Table of c-axis Drude plasma energy, c-axis product of resistivity and mean free path, volume per atom and density for crystals of space group P-6m2

The 9 crystals of space group P-6m2 in the table come with their c-axis Drude plasma energy, c-axis product of resistivity and mean free path, volume per atom and density. These are PBEsol results from VASP 6.6.1.

| crystal | c-axis Drude plasma energy (eV) | c-axis product of resistivity and mean free path (×10⁻¹⁶ Ω m²) | volume per atom (Å³) | density (g/cm³) |
|---|---|---|---|---|
| BaPtGe | 2.4 | 22.981 | 25.65 | 8.74 |
| FeNiPt2 | 3.4 | 19.982 | 13.26 | 15.80 |
| FeCo2Pt | 4.2 | 12.407 | 12.08 | 12.67 |
| FeCo2Pd | 4.7 | 10.695 | 11.82 | 9.84 |
| FeNiIr2 | 4.9 | 7.546 | 12.47 | 16.61 |
| Ir3Mo | 5.0 | 8.567 | 14.32 | 19.49 |
| FeCo2Ni | 5.0 | 7.895 | 10.54 | 9.15 |
| Co2NiRu | 5.1 | 6.756 | 11.24 | 10.25 |
| NiCu3 | 5.7 | 11.327 | 11.06 | 9.36 |

Crystals with a larger c-axis product of resistivity and mean free path mostly have a lower c-axis Drude plasma energy. An example against the trend: NiCu3 has a c-axis product of resistivity and mean free path of 11.327 ×10⁻¹⁶ Ω m², FeNiIr2 one of 7.546 ×10⁻¹⁶ Ω m². The c-axis Drude plasma energy of NiCu3 is 5.7 eV, which is higher than 4.9 eV for FeNiIr2. The c-axis Drude plasma energy ranges from 2.4 eV for BaPtGe to 5.7 eV for NiCu3.